The density of states near the Fermi level and lattice parameter c of crystals of space group I-42m that contain selenium

The table below lists the density of states near the Fermi level and lattice parameter c of 9 crystals of space group I-42m that contain selenium, all calculated at the r2SCAN level with VASP 6.6.1.

| crystal | DOS within 0.2 eV of the Fermi level (states/eV per atom) | c (Å) |
|---|---|---|
| MnCu2SnSe4 | 0.034 | 11.4057 |
| CoCu2SnSe4 | 0.084 | 11.2803 |
| CoCu2GeSe4 | 0.093 | 11.0931 |
| Cu3SbSe4 | 0.253 | 11.2910 |
| Cu3AsSe4 | 0.254 | 11.0574 |
| ZnCu2PbSe4 | 0.276 | 11.4284 |
| CoCu2PbSe4 | 0.335 | 11.1870 |
| Au3AsSe4 | 0.375 | 11.7498 |
| GaCu2AgSe4 | 0.666 | 10.9550 |

No evident connection between the density of states near the Fermi level and the lattice parameter c emerges from these values. The density of states near the Fermi level is highest for GaCu2AgSe4, with 0.666 states/eV per atom, and lowest for MnCu2SnSe4, with 0.034 states/eV per atom. No monotonic trend in density of states near the Fermi level is seen in the series CoCu2GeSe4 0.093 states/eV per atom, CoCu2SnSe4 0.084 states/eV per atom, CoCu2PbSe4 0.335 states/eV per atom, although only one element changes, moving down its group.